The table lists 11 crystals of three elements. For each crystal it gives the formation energy, volume per atom and maximum zone-centre phonon frequency without LO shift. All values were calculated with PBEsol in CP2K.

```
crystal  structure  formation energy (eV/atom)  volume per atom (Å³)  max. phonon at Γ, no LO shift (cm⁻¹)
LiClO4    P4_2/nmc                      −0.479                  14.0                                1105.0
AlWSe4        C2/m                      −0.420                  21.1                                 339.0
AlAuSe2      P-3m1                      −0.256                  19.9                                 296.6
Li3Cl2F     I4/mmm                      −2.173                  14.2                                 531.9
Ag3IBr2      P-6m2                      −0.334                  25.1                                 141.5
CoNiSi2     P4/mmm                      −0.399                  10.7                                 395.0
KNbO3         P4mm                      −2.592                  13.0                                 596.0
MoSnSe4       Imma                      −0.314                  25.7                                 248.4
GeSnSe4       Imma                      −0.206                  25.2                                 238.0
KLi2Sb     Heusler                      −0.495                  23.2                                 260.0
ZrCu2Au    Heusler                      −0.339                  15.0                                 220.4
```

LiClO4 has the highest maximum zone-centre phonon frequency without LO shift in the table, at 1105.0 cm⁻¹. Ag3IBr2 has the lowest, at 141.5 cm⁻¹. Crystals with a higher maximum zone-centre phonon frequency without LO shift mostly have a smaller volume per atom. This is a tendency, not a strict rule. Compare KLi2Sb with ZrCu2Au. The maximum zone-centre phonon frequency without LO shift is higher for KLi2Sb, at 260.0 cm⁻¹ against 220.4 cm⁻¹. The volume per atom of KLi2Sb, 23.2 Å³, is nevertheless larger than that of ZrCu2Au, 15.0 Å³. Another exception follows from LiClO4 and CoNiSi2. For LiClO4, the maximum zone-centre phonon frequency without LO shift is 1105.0 cm⁻¹. For CoNiSi2, it is 395.0 cm⁻¹. So LiClO4 has the higher maximum zone-centre phonon frequency without LO shift. The volume per atom of LiClO4, however, is larger: 14.0 Å³ against 10.7 Å³. The 3 crystals that contain lithium have a mean maximum zone-centre phonon frequency without LO shift of 632.3 cm⁻¹. The remaining crystals average 309.4 cm⁻¹.